For 13 crystals of four elements, the mean nearest-neighbour distance and density were calculated at the PBEsol level using VASP. The results are collected in the following table. The mean atomic mass column is derived from the formula of each crystal, not calculated.

```
crystal                mean nearest-neighbour distance (Å)  mean atomic mass (u)  density (g/cm³)
Cd3Au9Sn2Pb (R3)                                      2.77                   170             13.5
Lu6ZnGeC2 (P4/mmm)                                    2.51                   121             10.0
Ni5Pt3Si5Ge3 (Pm)                                     2.34                    77              9.5
Zn3Hg2Te4Se (Imm2)                                    2.64                   119              6.7
ReW2TeO12 (Pmmm)                                      1.89                    55              6.6
Ba3CaNb2O9 (P6_3/mmc)                                 2.15                    52              5.6
GaIn4SbAs4 (Imm2)                                     2.58                    95              5.6
Ag2GePbS4 (Aem2)                                      2.35                    78              5.5
K3TaNb2O9 (Cm)                                        2.09                    42              5.4
Si5GeSnC5 (Cm)                                        1.96                    33              4.3
Sr2TiSnS6 (P-3m1)                                     2.63                    53              4.0
MgZnPF (P-6m2)                                        2.27                    35              3.4
Cs3P2BrCl8 (C2/m)                                     2.61                    59              3.3
```

The mean nearest-neighbour distance is largest for Cd3Au9Sn2Pb and smallest for ReW2TeO12, at 2.77 Å and 1.89 Å respectively. In general, the higher the mean atomic mass, the larger the mean nearest-neighbour distance, although the trend is not strict. The trend does not hold for every pair. ReW2TeO12 has the higher mean atomic mass (55 u against 35 u), yet its mean nearest-neighbour distance is smaller than that of MgZnPF (1.89 Å against 2.27 Å). A further exception is Ag2GePbS4. Its mean atomic mass is higher than that of Sr2TiSnS6 (78 u against 53 u), yet its mean nearest-neighbour distance is smaller (2.35 Å against 2.63 Å). The mean atomic mass hardly separates Ba3CaNb2O9 (52 u) from Sr2TiSnS6 (53 u). The mean nearest-neighbour distance does: 2.15 Å against 2.63 Å.